Listed here are 15 crystals of space group Cm together with their band gap, volume per atom and effective electron mass. The values were computed with r2SCAN+D3(BJ)-ATM in the unnamed code. The mean atomic mass requires no calculation of the kind described here. It is fixed by the formula.

```
crystal	band gap (eV)	mean atomic mass (u)	volume per atom (Å³)	electron mass (mₑ)
AlGaIn2Sb3As	0.5	95.82	29.96	0.043
Zn3Ga3Sb2AsS3	0.7	68.33	23.05	0.158
Bi2Sb2Te3Se3	0.7	128.12	31.14	0.167
YSc2AlN4	0.8	32.73	11.49	0.303
GaIn3Se4	0.9	91.26	28.50	0.130
In7AsP6	0.9	76.04	25.84	0.067
MgZn3Cd2O6	1.0	45.10	13.06	0.181
CaMg2ZnCd2O6	1.8	39.57	13.95	0.289
CaMg2ZnCd2Se6	2.1	71.06	27.52	0.182
CaMg2ZnCd2S6	2.7	47.60	23.98	0.245
ScAlGa4N6	2.9	36.24	11.61	0.235
In2SiGeO7	3.2	40.21	12.38	0.324
Ga2SiGeO7	3.6	32.01	10.93	0.349
TaNbAl2O8	4.2	37.98	11.70	1.521
Al2SiGeO7	4.6	24.24	10.37	0.460
```

The largest effective electron mass in the table is that of TaNbAl2O8, at 1.521 mₑ, and the smallest is that of AlGaIn2Sb3As, at 0.043 mₑ. As a tendency, the crystals whose mean atomic mass is higher show a smaller effective electron mass. Bi2Sb2Te3Se3 and In7AsP6 do not follow the tendency. The mean atomic mass is 128.12 u for Bi2Sb2Te3Se3 and 76.04 u for In7AsP6, so higher for Bi2Sb2Te3Se3, while the effective electron mass of Bi2Sb2Te3Se3 (0.167 mₑ) is larger than that of In7AsP6 (0.067 mₑ). The series Al2SiGeO7 0.460 mₑ, Ga2SiGeO7 0.349 mₑ, In2SiGeO7 0.324 mₑ replaces one element by the next heavier member of its group each time. The effective electron mass decreases at every step.